The minimum direct gap and mean nearest-neighbour distance reported here for 11 crystals of three elements are calculated values. I obtained them with PBE, as implemented in VASP, and list them in the table. I obtained the mean atomic mass from the chemical formula alone, not from the calculations.

| crystal | structure | minimum direct gap (eV) | mean nearest-neighbour distance (Å) | mean atomic mass (u) |
|---|---|---|---|---|
| KAlO2 | Fd-3m | 2.93 | 2.15 | 25 |
| NbAsO5 | Cc | 2.05 | 1.81 | 35 |
| TiPtGe | half-Heusler | 1.72 | 2.59 | 105 |
| AlGa3P4 | P-4m2 | 1.69 | 2.38 | 45 |
| Rb2TeI6 | Fm-3m | 1.66 | 3.24 | 118 |
| SiSn3O8 | Immm | 1.24 | 1.92 | 43 |
| B5Sb3As2 | R3m | 0.83 | 2.17 | 57 |
| Cu3BrCl2 | Immm | 0.60 | 2.55 | 57 |
| Os4Si3Ge | R3 | 0.51 | 2.40 | 115 |
| Sc3AlN4 | Pm-3m | 0.42 | 2.22 | 27 |
| Li2AgSb | Cmcm | 0.20 | 2.79 | 61 |

Crystals with a larger mean nearest-neighbour distance tend to have a higher mean atomic mass as well, although the trend is not strict. This does not hold for KAlO2 and NbAsO5. Although KAlO2 has the larger mean nearest-neighbour distance (2.15 Å against 1.81 Å), its mean atomic mass (25 u) is lower than that of NbAsO5 (35 u). I find a clear difference in mean atomic mass between AlGa3P4 and Os4Si3Ge, 45 u against 115 u, even though their mean nearest-neighbour distances are close at 2.38 Å and 2.40 Å. I find the largest mean nearest-neighbour distance for Rb2TeI6 (3.24 Å) and the smallest mean nearest-neighbour distance for NbAsO5 (1.81 Å).